**Calculated volume per atom and band gap for crystals of space group P-3m1**

The table lists volume per atom and band gap for 8 crystals of space group P-3m1, calculated with PBE in VASP 6.6.1. The column of mean atomic mass was taken from the formulas, not computed.

| crystal | volume per atom (Å³) | band gap (eV) | mean atomic mass (u) |
|---|---|---|---|
| Co3Si2 | 11.60 | 0.00 | 46.59 |
| Nb2AlB5 | 12.67 | 0.00 | 33.36 |
| Ta5F2 | 17.17 | 0.00 | 134.68 |
| Al5P2 | 19.04 | 0.00 | 28.12 |
| Pb3Te2Se | 33.54 | 0.69 | 159.30 |
| RbNa3Te2 | 34.38 | 1.69 | 68.27 |
| CsGaCl2 | 35.53 | 2.97 | 68.38 |
| PbTe | 35.68 | 0.48 | 167.40 |

The volume per atom barely differs between CsGaCl2 (35.53 Å³) and PbTe (35.68 Å³). The band gap does: 2.97 eV against 0.48 eV. Where the volume per atom is larger, the band gap is usually larger too. The trend breaks for PbTe and RbNa3Te2. Although the volume per atom of PbTe is larger, at 35.68 Å³ against 34.38 Å³, its band gap of 0.48 eV is smaller than the 1.69 eV of RbNa3Te2.